For 15 hydrogen interstitials, maximum shift of a host atom and defect formation energy were calculated with MACE-MPA-0+D3(BJ), using MACE 0.3.16. The results are tabulated below.

<table>
<tr><th>crystal</th><th>crystal structure</th><th>defect</th><th>max. shift of a host atom (Å)</th><th>defect formation energy (eV)</th></tr>
<tr><td>Mg3ZnO4</td><td>P4/mmm</td><td>H interstitial, +1.6% biaxial strain in the (001) plane, cell of 33 atoms</td><td>0.373</td><td>2.157</td></tr>
<tr><td>SiC</td><td>P6_3mc</td><td>H interstitial, +1.2% biaxial strain in the (0001) plane, cell of 33 atoms</td><td>0.136</td><td>1.652</td></tr>
<tr><td>MgGeN2</td><td>R-3m</td><td>H interstitial, cell of 29 atoms</td><td>0.300</td><td>1.310</td></tr>
<tr><td>MgZnCd4Se6</td><td>Pm</td><td>H interstitial, cell of 25 atoms</td><td>0.530</td><td>1.237</td></tr>
<tr><td>In2AsP</td><td>R3m</td><td>H interstitial, cell of 29 atoms</td><td>0.753</td><td>0.975</td></tr>
<tr><td>MgZnSe2</td><td>R-3m</td><td>H interstitial, cell of 29 atoms</td><td>0.378</td><td>0.966</td></tr>
<tr><td>BiTeI</td><td>P3m1</td><td>H interstitial, cell of 28 atoms</td><td>0.184</td><td>0.932</td></tr>
<tr><td>CuAg3I4</td><td>P-43m</td><td>H interstitial, cell of 33 atoms</td><td>0.742</td><td>0.824</td></tr>
<tr><td>Ga7InSe8</td><td>P3m1</td><td>H interstitial, cell of 49 atoms</td><td>0.188</td><td>0.762</td></tr>
<tr><td>LaTaO4</td><td>Cmc2_1</td><td>H interstitial, cell of 25 atoms</td><td>0.664</td><td>0.719</td></tr>
<tr><td>Ga2CdO4</td><td>spinel</td><td>H interstitial, cell of 29 atoms</td><td>0.388</td><td>0.600</td></tr>
<tr><td>WMoSe4</td><td>P-3m1</td><td>H interstitial, cell of 37 atoms</td><td>0.045</td><td>0.552</td></tr>
<tr><td>SnO2</td><td>P4_2/mnm</td><td>H interstitial, cell of 25 atoms</td><td>0.387</td><td>0.047</td></tr>
<tr><td>Ru2Bi2O7</td><td>Fd-3m</td><td>H interstitial, cell of 45 atoms</td><td>0.345</td><td>-0.132</td></tr>
<tr><td>TeO2</td><td>P4_12_12</td><td>H interstitial, cell of 25 atoms</td><td>0.262</td><td>-0.334</td></tr>
</table>

The table gives no clear connection between maximum shift of a host atom and defect formation energy. Similar maximum shift of a host atom does not mean similar defect formation energy. The H interstitial in Mg3ZnO4: 0.373 Å, 2.157 eV. The H interstitial in MgZnSe2: 0.378 Å, 0.966 eV. The H interstitial in In2AsP has the largest maximum shift of a host atom, 0.753 Å. The H interstitial in WMoSe4 has the smallest, 0.045 Å. The defects are treated as neutral, with energies for atom exchange against the pure elements.